### Calculated electron affinity, ionisation energy, surface energy and minimum direct gap of films that contain silver

This table covers 10 films that contain silver. Their electron affinity, ionisation energy, surface energy and minimum direct gap were obtained from calculations with r2SCAN in the unnamed code.

| crystal | crystal structure | film | electron affinity (eV) | ionisation energy (eV) | surface energy (J/m²) | minimum direct gap (eV) |
|---|---|---|---|---|---|---|
| AgIO4(001) | I4_1/a | 11.7 Å | 6.686 | 7.382 | 0.3 | 1.05 |
| Ag2SeO4(001) | Fddd | 6.3 Å | 5.292 | 6.864 | 0.4 | 1.57 |
| Ag2GeO3(100) | Pmmn | 6.1 Å | 5.051 | 5.572 | 0.7 | 0.56 |
| InAgS2(110) | Pna2_1 | 10.6 Å | 4.905 | 6.030 | 0.5 | 1.12 |
| Ag2S3(100) | Fdd2 | 9.0 Å | 4.649 | 5.709 | 0.4 | 1.06 |
| BaTiAg2S4(010) | I222 | 10.5 Å | 4.604 | 5.650 | 0.3 | 1.05 |
| In2CuAgTe2Se2(100) | C2 | 12.2 Å | 4.266 | 5.159 | 0.6 | 0.94 |
| In2AgAsSe2(100) | I-4m2 | 4.3 Å | 4.191 | 4.761 | 0.4 | 0.57 |
| TlAgTe(010) | Pnma | 7.3 Å | 3.767 | 4.685 | 0.3 | 0.97 |
| AlAgO2(10-10) | P6_3/mmc | 5.0 Å | 3.665 | 5.238 | 1.0 | 2.95 |

On the whole, the ionisation energy increases with the electron affinity, though the trend admits exceptions. One departure from the trend concerns Ag2GeO3(100) and Ag2S3(100). The electron affinity is 5.051 eV for Ag2GeO3(100) and 4.649 eV for Ag2S3(100), while the ionisation energy is 5.572 eV and 5.709 eV respectively, so the ionisation energy of Ag2GeO3(100) is lower. Likewise, In2AgAsSe2(100) and AlAgO2(10-10) do not follow the pattern. With 4.191 eV, In2AgAsSe2(100) has the larger electron affinity of the two, compared with 3.665 eV for AlAgO2(10-10), yet the ionisation energy of In2AgAsSe2(100) (4.761 eV) is lower than that of AlAgO2(10-10) (5.238 eV).